Computed formation energy and net spin moment per atom of selected crystals of three elements

For 10 crystals of three elements, the formation energy and net spin moment per atom given here were calculated with PBE, using VASP 6.6.1. The mean atomic mass is taken from the formula of each crystal, not from the calculations.

```json
[
  {"crystal": "Y3Ni3Sb4", "structure": "I-43d", "formation energy (eV/atom)": -0.81, "net moment per atom (μB)": 0.00, "mean atomic mass (u)": 92.98},
  {"crystal": "Ti9V4Si", "structure": "P6_3/mmc", "formation energy (eV/atom)": -0.09, "net moment per atom (μB)": 0.00, "mean atomic mass (u)": 47.33},
  {"crystal": "CrFeSi", "structure": "P2_1/m", "formation energy (eV/atom)": -0.27, "net moment per atom (μB)": 0.00, "mean atomic mass (u)": 45.31},
  {"crystal": "Li2VO3", "structure": "Cc", "formation energy (eV/atom)": -2.30, "net moment per atom (μB)": 0.17, "mean atomic mass (u)": 18.80},
  {"crystal": "FeCoB2", "structure": "Pbcm", "formation energy (eV/atom)": -0.36, "net moment per atom (μB)": 0.24, "mean atomic mass (u)": 34.10},
  {"crystal": "La3Co3Sb4", "structure": "I-43d", "formation energy (eV/atom)": -0.65, "net moment per atom (μB)": 0.37, "mean atomic mass (u)": 108.06},
  {"crystal": "V4GaS8", "structure": "F-43m", "formation energy (eV/atom)": -0.92, "net moment per atom (μB)": 0.38, "mean atomic mass (u)": 40.77},
  {"crystal": "Y3Mn2Sn2", "structure": "Pbcm", "formation energy (eV/atom)": -0.33, "net moment per atom (μB)": 0.71, "mean atomic mass (u)": 87.72},
  {"crystal": "FeNi2Si", "structure": "Heusler", "formation energy (eV/atom)": -0.29, "net moment per atom (μB)": 0.77, "mean atomic mass (u)": 50.33},
  {"crystal": "Mn21Pb2B6", "structure": "Fm-3m", "formation energy (eV/atom)": -0.03, "net moment per atom (μB)": 0.79, "mean atomic mass (u)": 56.31}
]
```

The mean atomic mass does not follow the net spin moment per atom in any clear way here.